### Films that contain nitrogen: calculated ionisation energy and band gap

What follows is a table of 13 films that contain nitrogen with their ionisation energy and band gap, each value calculated with r2SCAN in GPAW 26.7.0. The crystal structures themselves had been relaxed beforehand with PBEsol.

```json
[
  {"crystal": "Li3N(10-10)", "crystal structure": "P6/mmm", "film": "9.4 Å", "ionisation energy (eV)": 2.9, "band gap (eV)": 1.2},
  {"crystal": "YN(001)", "crystal structure": "–", "film": "7 Å, Y at the surface", "ionisation energy (eV)": 3.3, "band gap (eV)": 0.7},
  {"crystal": "YScN2(110)", "crystal structure": "P4/mmm", "film": "11.7 Å", "ionisation energy (eV)": 3.3, "band gap (eV)": 0.4},
  {"crystal": "YSc2N3(010)", "crystal structure": "Immm", "film": "6.9 Å", "ionisation energy (eV)": 3.4, "band gap (eV)": 0.6},
  {"crystal": "AlGaAsN(11-20)", "crystal structure": "P3m1", "film": "7.1 Å", "ionisation energy (eV)": 5.2, "band gap (eV)": 0.8},
  {"crystal": "GaInAsN(11-20)", "crystal structure": "P3m1", "film": "7.5 Å", "ionisation energy (eV)": 5.3, "band gap (eV)": 0.9},
  {"crystal": "InN(110)", "crystal structure": "zinc blende", "film": "7.1 Å", "ionisation energy (eV)": 5.5, "band gap (eV)": 0.8},
  {"crystal": "Ga2PN(11-20)", "crystal structure": "P3m1", "film": "7.0 Å", "ionisation energy (eV)": 5.5, "band gap (eV)": 1.5},
  {"crystal": "Ga3AlN4(010)", "crystal structure": "Cm", "film": "4.7 Å", "ionisation energy (eV)": 5.8, "band gap (eV)": 1.9},
  {"crystal": "AlGaPN(11-20)", "crystal structure": "P3m1", "film": "3.5 Å", "ionisation energy (eV)": 5.9, "band gap (eV)": 2.9},
  {"crystal": "AlN(110)", "crystal structure": "zinc blende", "film": "9.3 Å", "ionisation energy (eV)": 5.9, "band gap (eV)": 3.2},
  {"crystal": "GaAlN2(11-20)", "crystal structure": "P3m1", "film": "7.9 Å", "ionisation energy (eV)": 5.9, "band gap (eV)": 2.7},
  {"crystal": "GaN(10-10)", "crystal structure": "wurtzite", "film": "5.5 Å", "ionisation energy (eV)": 6.0, "band gap (eV)": 2.4}
]
```

The highest ionisation energy belongs to GaN(10-10) and the lowest ionisation energy belongs to Li3N(10-10), with values of 6.0 eV and 2.9 eV. The ionisation energy follows the band gap fairly well, in the sense that crystals whose band gap is larger mostly have a higher ionisation energy too.

Li3N(10-10) and YSc2N3(010) go against the trend. With a band gap of 1.2 eV, Li3N(10-10) lies above YSc2N3(010) at 0.6 eV, while its ionisation energy is lower, at 2.9 eV against 3.4 eV. The 3 crystals that contain yttrium have a mean ionisation energy of 3.3 eV, while the others average 5.4 eV.